Surface energy, density of states near the Fermi level and band gap of films with (110) faces

Given below are surface energy, density of states near the Fermi level and band gap of 14 films with (110) faces, as calculated with r2SCAN using GPAW 26.7.0.

| crystal | crystal structure | film | surface energy (J/m²) | DOS within 0.2 eV of the Fermi level (states/eV per atom) | band gap (eV) |
|---|---|---|---|---|---|
| TaC(110) | zinc blende | 8.5 Å | 2.379 | 0.248 | 0.0 |
| ZrTiNbN3(110) | I4mm | 8.8 Å | 1.375 | 0.375 | 0.0 |
| Cs2WCl6(110) | Fm-3m | 7.2 Å | 0.127 | 1.595 | 0.0 |
| ScZn(110) | CsCl type | 9.3 Å | 1.485 | 1.208 | 0.0 |
| LiIn(110) | CsCl type | 4.7 Å | 0.438 | 0.311 | 0.0 |
| HfTiCN(110) | P4/mmm | 8.8 Å | 1.593 | 0.217 | 0.0 |
| TiH2(110) | fluorite | 13.9 Å | 1.719 | 0.507 | 0.0 |
| YAg(110) | CsCl type | 12.7 Å | 1.079 | 0.722 | 0.0 |
| TiVCN(110) | P4/mmm | 4.1 Å | 1.521 | 0.507 | 0.0 |
| TaNbRu2(110) | P4/mmm | 8.6 Å | 2.519 | 0.899 | 0.0 |
| KHg2(110) | Imma | 8.6 Å | 0.298 | 0.383 | 0.0 |
| Mo(110) | bcc | 11.1 Å | 3.045 | 0.745 | 0.0 |
| NiSi(110) | Pmmn | 8.8 Å | 0.974 | 0.233 | 0.0 |
| ZrTi2CN2(110) | I4/mmm | 6.6 Å | 1.265 | 0.274 | 0.0 |

Of all entries, Mo(110) has the highest surface energy (3.045 J/m²) and Cs2WCl6(110) the lowest (0.127 J/m²). In this table, the density of states near the Fermi level does not follow the surface energy in any clear way.